## Density of states near the Fermi level, mean nearest-neighbour distance, density and band gap of crystals that contain bismuth

For 6 crystals that contain bismuth, the table gives the density of states near the Fermi level, mean nearest-neighbour distance, density and band gap as calculated with SCAN in GPAW.

```
crystal    structure  DOS within 0.2 eV of the Fermi level (states/eV per atom)  mean nearest-neighbour distance (Å)  density (g/cm³)  band gap (eV)
PtBi       CsCl type                                                       0.43                               3.0036           16.084           0.00
SnBi       rock salt                                                       0.52                               3.1398            8.790           0.00
Cu2AuBi        F-43m                                                       0.46                               2.8352           12.613           0.00
GaBi     zinc blende                                                       0.11                               2.7344            7.352           0.00
Ga2BiAs          R3m                                                       0.09                               2.5316            6.513           0.00
YBi        rock salt                                                       0.14                               3.1391            7.995           0.00
```

The mean nearest-neighbour distance ranges from 2.5316 Å for Ga2BiAs to 3.1398 Å for SnBi. A larger mean nearest-neighbour distance generally goes with a higher density of states near the Fermi level. YBi and Cu2AuBi run against this tendency. YBi has the larger mean nearest-neighbour distance, 3.1391 Å against 2.8352 Å, but its density of states near the Fermi level, 0.14 states/eV per atom, is lower than the 0.46 states/eV per atom of Cu2AuBi. Compare SnBi and YBi: mean nearest-neighbour distance 3.1398 Å and 3.1391 Å, density of states near the Fermi level 0.52 states/eV per atom and 0.14 states/eV per atom. The first pair is close, the second is not.